Results for crystals of space group Pm that contain arsenic: shear modulus, maximum zone-centre phonon frequency without LO shift and minimum optical phonon frequency

The table below holds the shear modulus, maximum zone-centre phonon frequency without LO shift and minimum optical phonon frequency of 10 crystals of space group Pm that contain arsenic. All values were calculated with PET-OMat-S in UPET.

| crystal | shear modulus (GPa) | max. phonon at Γ, no LO shift (cm⁻¹) | min. optical phonon at Γ (cm⁻¹) |
|---|---|---|---|
| Mn3NiSb3As5 | 57.8 | 316 | 54.88 |
| Al2GaSb2As | 30.9 | 336 | 45.47 |
| Ga6Sb3As2P | 32.6 | 327 | 40.82 |
| AlIn2AsN2 | 35.3 | 602 | 40.73 |
| NiOs3Sb3As5 | 73.6 | 272 | 54.42 |
| In4Sb2AsP | 23.3 | 280 | 39.19 |
| GaB3Sb2AsP | 61.8 | 619 | 55.52 |
| Co3NiSb3As5 | 47.5 | 294 | 64.92 |
| AlCoAgAs | 31.5 | 323 | 50.11 |
| AlIn3Sb3As | 21.5 | 275 | 25.00 |

Crystals with a higher minimum optical phonon frequency tend to have a higher shear modulus as well. An exception is Co3NiSb3As5: its minimum optical phonon frequency is higher than that of NiOs3Sb3As5 (64.92 cm⁻¹ against 54.42 cm⁻¹), yet its shear modulus is lower (47.5 GPa against 73.6 GPa). The minimum optical phonon frequency ranges from 25.00 cm⁻¹ for AlIn3Sb3As to 64.92 cm⁻¹ for Co3NiSb3As5.

Such calculations leave open whether each crystal here can actually be made, and a few are known only on paper.